We calculate volume per atom, density and formation energy for 11 crystals of space group R3m that contain sulfur with PBE+D3(BJ), running CP2K, and list the results below. Unlike the other columns, the mean atomic mass is read off the formula rather than computed.

```
crystal     volume per atom (Å³)  density (g/cm³)  mean atomic mass (u)  formation energy (eV/atom)
GaS                       21.386              4.0                 50.89                       -0.77
LiAlS2                    19.059              2.1                 24.51                       -1.26
MgZn2Cd2S5                22.435              4.0                 54.02                       -0.92
Zn4CdTe2S3                24.189              5.0                 72.53                       -0.66
Ga2SeS                    22.967              4.5                 62.62                       -0.66
GaInS2                    23.764              4.3                 62.17                       -0.68
Al2SeS                    22.774              3.0                 41.25                       -0.79
GeSnCS                    19.813              4.9                 58.85                        0.59
Bi4Te3S3                  29.598              7.4                131.49                       -0.35
Sb2TeSeS                  27.016              5.9                 96.43                       -0.25
Sb2Te2S                   28.662              6.2                106.16                       -0.20
```

The mean atomic mass and the volume per atom tend to rise together here: a higher mean atomic mass usually comes with a larger volume per atom. Not every pair follows the pattern. For GeSnCS and Al2SeS, the mean atomic masses are 58.85 u and 41.25 u, so GeSnCS has the higher mean atomic mass, yet the volumes per atom are 19.813 Å³ and 22.774 Å³, and the volume per atom of GeSnCS is the smaller one. The volume per atom spans from 19.059 Å³ for LiAlS2 to 29.598 Å³ for Bi4Te3S3. We split the table: 4 crystals contain tellurium and average 27.366 Å³ for the volume per atom, the remaining ones 21.743 Å³.